Results table: ionisation energy and band gap of single layers that contain bromine

Calculated with PBEsol in GPAW, the ionisation energy and band gap of 7 single layers that contain bromine are collected in the table below. Before these calculations, all structures were relaxed using PBE.

| crystal | ionisation energy (eV) | band gap (eV) |
|---|---|---|
| Cu2ReBr6 | 5.258 | 0.4 |
| TaInP2Br2 | 5.818 | 0.4 |
| CuAuBr2O4 | 6.318 | 0.8 |
| BrO3 | 8.111 | 0.9 |
| MgHgBr4 | 7.035 | 2.1 |
| MgCdHg2Br8 | 7.066 | 2.2 |
| CdHgBr4 | 7.106 | 2.2 |

Averaged over the 3 crystals that contain mercury, the band gap is 2.2 eV, against 0.6 eV for the rest. By and large, ionisation energy increases along with band gap across these crystals. One exception: MgCdHg2Br8 has the larger band gap (2.2 eV against 0.9 eV for BrO3), yet its ionisation energy (7.066 eV) is lower than that of BrO3 (8.111 eV).